## Crystals of space group P3m1: maximum atomic spin moments

We calculated the maximum atomic spin moments of 6 crystals of space group P3m1. The method was PBEsol, and the program was SIESTA. The crystal structures were relaxed beforehand with LDA. The mean atomic mass needs no calculation. The formula fixes it.

| crystal | mean atomic mass (u) | max. spin moment of an atom (μB) |
|---|---|---|
| HfTiNbO6 | 46.14 | 0.49 |
| HfTiMoO6 | 46.48 | 1.58 |
| FeCo5Pd2 | 70.42 | 2.61 |
| Co2Cu11Ag3 | 71.28 | 1.64 |
| Co5Pd2Pt | 87.82 | 1.76 |
| CaMn2BiSb | 96.14 | 3.77 |

- The maximum atomic spin moment is largest for CaMn2BiSb (3.77 μB) and smallest for HfTiNbO6 (0.49 μB).
- The mean atomic mass and the maximum atomic spin moment tend to rise together. A higher mean atomic mass usually comes with a larger maximum atomic spin moment.
- Compare Co2Cu11Ag3 and FeCo5Pd2: mean atomic mass 71.28 u and 70.42 u, maximum atomic spin moment 1.64 μB and 2.61 μB. Here the crystal with the higher mean atomic mass has the smaller maximum atomic spin moment, against the trend.